For 11 crystals that contain platinum I computed the volume per atom and formation energy with PBEsol in VASP, and the results are collected in the table below.

```
crystal,structure,volume per atom (Å³),formation energy (eV/atom)
TiPt,CsCl type,15.48,-0.7833
Ga2CuPt4Re,R-3m,14.46,-0.1085
CoNi2Pt2Si4,P3m1,13.74,-0.3821
Ag5Pt,P-3m1,16.21,-0.0139
PtSnTe2S2,Cm,25.91,-0.2912
AlCu2Pt,Heusler,12.97,-0.3596
TaPt2Si3,Pmc2_1,15.07,-0.6841
Pt4SiGe,C2/m,15.86,-0.5735
FePt3B4,Cm,10.04,-0.0508
Pt4GeTe5,R-3m,21.51,-0.1697
Pt3Se4S2,R3,19.08,-0.4086
```

Sorting by formation energy tells little about the volume per atom here, as the two do not appear to be related. Of all the entries, Ag5Pt shows the highest formation energy (-0.0139 eV/atom) and TiPt the lowest (-0.7833 eV/atom).